### Films that contain silicon: ionisation energy and band gap

Below are optB88-vdW results for 7 films that contain silicon. The calculations were run in CP2K and give the ionisation energy and band gap of each crystal. Before these calculations, all structures had been relaxed with PBEsol.

```
crystal	crystal structure	film	ionisation energy (eV)	band gap (eV)
Al2Si2O7(001)	C2/c	13.2 Å	7.1	4.877
Si2GeC(010)	Cm	3.4 Å	4.9	0.914
Si3N4(0001)	P6_3/m	5.8 Å	6.4	2.292
SiGe2Sn(11-20)	R3m	4.1 Å, H-capped	4.9	1.978
Si2Ge(100)	C2/m	5.8 Å, H-capped	5.1	1.647
SiGe(110)	zinc blende	11.8 Å, H-capped	4.8	1.228
TiPdSi2(010)	Pmc2_1	4.8 Å	4.8	0.198
```

In this table, ionisation energy and band gap mostly rise together. A few crystals may depart from this. Si2GeC(010) and SiGe(110) run against this trend. Si2GeC(010) has the higher ionisation energy (4.9 eV against 4.8 eV). Yet its band gap is smaller, at 0.914 eV against 1.228 eV. Of the crystals listed, 4 contain germanium. These have a mean ionisation energy of 4.9 eV, compared with 6.1 eV for the remainder.